For 8 crystals with the hcp structure, the density of states near the Fermi level and Fermi velocity were calculated with PBE+SOC in Elk and are given in the table. The crystal structures had been relaxed beforehand with a different method, PBEsol.

| crystal | DOS within 0.2 eV of the Fermi level (states/eV per atom) | mean Fermi velocity (×10⁵ m/s) |
|---|---|---|
| Re | 0.8 | 5.3 |
| Lu | 1.6 | 3.0 |
| Os | 0.6 | 7.7 |
| Sc | 1.9 | 2.4 |
| Y | 1.9 | 2.6 |
| Ag | 0.3 | 13.4 |
| Mg | 0.4 | 10.0 |
| Ru | 0.8 | 7.0 |

Most crystals with a higher Fermi velocity show a lower density of states near the Fermi level.